# A table of minimum optical phonon frequency, bulk modulus and transverse speed of sound for crystals that contain arsenic

This table collects calculated minimum optical phonon frequency, bulk modulus and transverse speed of sound for 7 crystals that contain arsenic, obtained with GFN1-xTB in tblite.

```
crystal     structure  min. optical phonon at Γ (cm⁻¹)  bulk modulus (GPa)  transverse speed of sound (km/s)
Al7SbAs2P4         Cm                             25.6                69.8                             3.171
GaIn4AsP4        Imm2                             30.5                66.7                             2.285
Ga7As2P5          R3m                             34.5                65.7                             2.929
In5AsP4            Cm                             36.7                64.3                             2.196
Al4GaAs5         Imm2                             53.4                64.6                             2.610
Al5As2P3           C2                            103.2                69.2                             3.445
B4AsN3          P-43m                            366.3               280.1                             7.106
```

The transverse speed of sound and the bulk modulus tend to rise together: a higher transverse speed of sound usually goes with a higher bulk modulus. An exception is Ga7As2P5, whose transverse speed of sound of 2.929 km/s is higher than that of GaIn4AsP4 (2.285 km/s), while its bulk modulus, 65.7 GPa, is lower than that of GaIn4AsP4, 66.7 GPa. The transverse speed of sound of B4AsN3, 7.106 km/s, is the highest value in the table, and that of In5AsP4, 2.196 km/s, is the lowest.